### Computed minimum optical phonon frequency, maximum zone-centre phonon frequency without LO shift and formation energy of crystals of space group P-3m1 that contain germanium

This file holds minimum optical phonon frequency, maximum zone-centre phonon frequency without LO shift and formation energy for 8 crystals of space group P-3m1 that contain germanium. The values come from PBEsol calculations run in VASP. Note on mean atomic mass: it is derived from the formula alone.

```
crystal   mean atomic mass (u)  min. optical phonon at Γ (cm⁻¹)  max. phonon at Γ, no LO shift (cm⁻¹)  formation energy (eV/atom)
CuAuGe2                  101.4                            74.78                                234.75                       0.004
Rb2PtGe2                 102.3                            18.58                                395.16                      -0.002
ZnNiGe2                   67.3                           102.86                                270.77                      -0.155
Ge2PbTe3                 122.5                           -36.02                                159.20                      -0.175
Ge3Se2S                   68.0                           -81.91                                227.26                      -0.245
Pt2Ge3                   121.6                            25.94                                200.73                      -0.251
GeSn2S3                   67.7                           -54.31                                238.13                      -0.382
Mg2GeO4                   26.5                           121.96                                771.89                      -2.388
```

In most cases, the mean atomic mass is lower where the maximum zone-centre phonon frequency without LO shift is higher. This is a tendency, not a rule. Compare Rb2PtGe2 and Ge3Se2S. Rb2PtGe2 has the higher maximum zone-centre phonon frequency without LO shift, 395.16 cm⁻¹ against 227.26 cm⁻¹. But its mean atomic mass is higher, 102.3 u against 68.0 u. Among these crystals, the maximum zone-centre phonon frequency without LO shift of Mg2GeO4 is highest, at 771.89 cm⁻¹. The maximum zone-centre phonon frequency without LO shift of Ge2PbTe3 is lowest, at 159.20 cm⁻¹. Read negative phonon frequencies as imaginary ones. They mean that the structure is not stable in the form listed.